The table lists distance to the site's neighbours and substitution energy for 14 point defects in crystals that contain vanadium, all calculated with PET-OMat-S in UPET 0.3.1.

```
crystal    crystal structure                      defect  mean distance to neighbours (Å)  substitution energy (eV)
V3Al                   Pm-3n  Si-doped, cell of 32 atoms                           2.6224                     −1.32
VInCd2As4                I-4  Mg-doped, cell of 32 atoms                           2.6556                     −0.69
V3Cu2                 I4/mmm  Ni-doped, cell of 25 atoms                           2.7091                     −0.46
ZrV2             cubic Laves  Hf-doped, cell of 24 atoms                           3.0601                     −0.06
V6GaSi                  Pm-3  Ge-doped, cell of 32 atoms                           2.6832                      0.53
V5Si3               P6_3/mcm   W-doped, cell of 32 atoms                           2.5277                      0.98
V3Pt                   Pm-3n  Co-doped, cell of 32 atoms                           2.6215                      1.04
ScVSi2S2                P4mm  Cr-doped, cell of 24 atoms                           2.5822                      1.20
TaVC2               I4_1/amd  Mo-doped, cell of 32 atoms                           2.1789                      1.25
VSiC2                    R3m  In-doped, cell of 28 atoms                           2.2151                      1.46
VMo3N4                 P-3m1  Mn-doped, cell of 32 atoms                           2.1260                      1.64
Ti2VPt               Heusler  Zn-doped, cell of 32 atoms                           2.6970                      1.98
Mg2VBr6                P-31m  Zn-doped, cell of 27 atoms                           2.6668                      2.06
V5S4                    I4/m  Sn-doped, cell of 27 atoms                           2.6678                      4.49
```

No clear link between the substitution energy and the distance to the site's neighbours can be seen here. At the top of the range, Hf-doped ZrV2 reaches a distance to the site's neighbours of 3.0601 Å. At the bottom stands Mn-doped VMo3N4 with 2.1260 Å.